For 11 crystals that contain bromine, I calculated the minimum direct gaps with LDA as implemented in SIESTA. The results are collected in the following table. All calculations used structures that had previously been relaxed with PBEsol. Note on the mean atomic mass: it follows from the formula and does not depend on the calculations.

```json
[
  {"crystal": "Cs2Ca2BrCl5", "structure": "Cmmm", "minimum direct gap (eV)": 4.86, "mean atomic mass (u)": 60.3},
  {"crystal": "Cs2Ba2BrCl5", "structure": "Cmmm", "minimum direct gap (eV)": 4.32, "mean atomic mass (u)": 79.8},
  {"crystal": "CsPbBr3", "structure": "Pnma", "minimum direct gap (eV)": 2.80, "mean atomic mass (u)": 116.0},
  {"crystal": "NaAgBrCl", "structure": "R3m", "minimum direct gap (eV)": 2.30, "mean atomic mass (u)": 61.6},
  {"crystal": "Cs6Br4O", "structure": "R-3c", "minimum direct gap (eV)": 1.93, "mean atomic mass (u)": 103.0},
  {"crystal": "Cs2Pb2BrCl5", "structure": "Cmmm", "minimum direct gap (eV)": 1.80, "mean atomic mass (u)": 93.7},
  {"crystal": "Cs2Ga2Br3Cl3", "structure": "Fmm2", "minimum direct gap (eV)": 1.54, "mean atomic mass (u)": 75.1},
  {"crystal": "Cs2Pb2Br3Cl3", "structure": "Pmmm", "minimum direct gap (eV)": 1.44, "mean atomic mass (u)": 102.6},
  {"crystal": "K2SnBr6", "structure": "Fm-3m", "minimum direct gap (eV)": 0.81, "mean atomic mass (u)": 75.1},
  {"crystal": "Cs2Ge2BrCl5", "structure": "Cmmm", "minimum direct gap (eV)": 0.48, "mean atomic mass (u)": 66.8},
  {"crystal": "Cs2Sn2BrCl5", "structure": "Cmmm", "minimum direct gap (eV)": 0.46, "mean atomic mass (u)": 76.0}
]
```

The smallest minimum direct gap in this set is that of Cs2Sn2BrCl5 (0.46 eV), and the largest is that of Cs2Ca2BrCl5 (4.86 eV). The mean atomic masses show no clear dependence on the minimum direct gaps in this table. For the series Cs2Ge2BrCl5 0.48 eV, Cs2Sn2BrCl5 0.46 eV, Cs2Pb2BrCl5 1.80 eV, in which a single element moves down its group, the minimum direct gap rises at some steps and falls at others.

These calculations do not show whether all of these crystals can be made. Some of them exist only on paper.